Using PBEsol in VASP 6.6.1, we calculated the density of states near the Fermi level, maximum zone-centre phonon frequency without LO shift, bulk modulus and minimum optical phonon frequency of 8 crystals that contain nickel, which the table below summarizes.

```
crystal            DOS within 0.2 eV of the Fermi level (states/eV per atom)  max. phonon at Γ, no LO shift (cm⁻¹)  bulk modulus (GPa)  min. optical phonon at Γ (cm⁻¹)
NiPd2Si6 (I4/mmm)                                                       0.32                                 354.6                 146                               71
YNi2Si2 (I4/mmm)                                                        0.61                                 400.1                 148                              140
TiNi2Sn (Heusler)                                                       0.65                                 216.9                 174                              117
NbAlNi2 (Heusler)                                                       0.63                                 304.6                 199                              116
CoNi2Cu (Pmm2)                                                          1.14                                 290.4                 211                              138
AlNi2Mo (Heusler)                                                       0.83                                 310.4                 217                              144
NiRuSi2 (P4/mmm)                                                        0.34                                 450.6                 239                              128
CoNiRu2 (Pmmm)                                                          1.25                                 248.1                 292                              134
```

Of the crystals in the table, CoNiRu2 has the highest density of states near the Fermi level (1.25 states/eV per atom) and NiPd2Si6 the lowest density of states near the Fermi level (0.32 states/eV per atom). Where the maximum zone-centre phonon frequency without LO shift is higher, the density of states near the Fermi level is usually lower. CoNi2Cu departs from this trend. Its maximum zone-centre phonon frequency without LO shift is higher than that of TiNi2Sn (290.4 cm⁻¹ against 216.9 cm⁻¹), yet its density of states near the Fermi level is higher (1.14 states/eV per atom against 0.65 states/eV per atom). Averaged over the 3 crystals that contain silicon, the density of states near the Fermi level is 0.42 states/eV per atom, against 0.90 states/eV per atom for the other crystals.